The table below lists the band gaps of 6 crystals of space group Amm2 that contain selenium, as calculated with PBEsol in FLEUR. Unlike the other columns, the mean atomic mass comes from the formula of each crystal rather than from the calculations.

| crystal | band gap (eV) | mean atomic mass (u) |
|---|---|---|
| ZnHg3Se4 | 0.000 | 123 |
| CdPbTeSe | 0.000 | 132 |
| Sn6SeS5 | 0.000 | 79 |
| Zn4TeSe3 | 0.715 | 78 |
| Zn4Te2SeS | 0.844 | 78 |
| Zn4SeS3 | 1.681 | 55 |

The two properties tend to move in opposite directions: where the mean atomic mass is higher, the band gap is usually smaller. Averaged over the 3 crystals that contain sulfur, the band gap is 0.842 eV. For the rest of the table the mean is 0.238 eV. With PBEsol, the calculated band gaps tend to be smaller than the measured values.